Maximum zone-centre phonon frequency without LO shift, longitudinal speed of sound and transverse speed of sound in crystals of four elements

Below you find the maximum zone-centre phonon frequency without LO shift, longitudinal speed of sound and transverse speed of sound of 9 crystals of four elements. None of these values were measured. They were calculated with r2SCAN+D3(BJ) in VASP.

```
crystal             max. phonon at Γ, no LO shift (cm⁻¹)  longitudinal speed of sound (km/s)  transverse speed of sound (km/s)
AlGaIn2Sb4 (P3m1)                                 316.86                               3.982                              2.22
AlGaIn2Sb4 (Pmm2)                                 308.90                               4.047                              2.25
Al3BSb2As2 (Amm2)                                 503.91                               5.518                              3.20
In3SbAsP (Imm2)                                   293.93                               4.173                              2.25
Al3InSb2As2 (Amm2)                                351.47                               4.886                              2.75
AlGaInSb3 (P3m1)                                  322.06                               4.093                              2.27
Al3GaSb2P2 (P-4m2)                                410.39                               5.705                              3.23
AlGaInAs3 (P3m1)                                  372.75                               4.972                              2.81
Ga3SbAsP (Imm2)                                   344.07                               4.873                              2.74
```

- The maximum zone-centre phonon frequency without LO shift is highest for Al3BSb2As2. Its value is 503.91 cm⁻¹. The maximum zone-centre phonon frequency without LO shift is lowest for In3SbAsP. Its value is 293.93 cm⁻¹.
- Now compare the transverse speed of sound with the maximum zone-centre phonon frequency without LO shift. Crystals with a higher transverse speed of sound mostly have a higher maximum zone-centre phonon frequency without LO shift as well. This is a tendency, not a strict rule.
- Be careful with this trend. For In3SbAsP, the transverse speed of sound is 2.25 km/s and the maximum zone-centre phonon frequency without LO shift is 293.93 cm⁻¹. For AlGaIn2Sb4 (P3m1), the transverse speed of sound is 2.22 km/s and the maximum zone-centre phonon frequency without LO shift is 316.86 cm⁻¹. Here the higher transverse speed of sound comes with a maximum zone-centre phonon frequency without LO shift that is lower.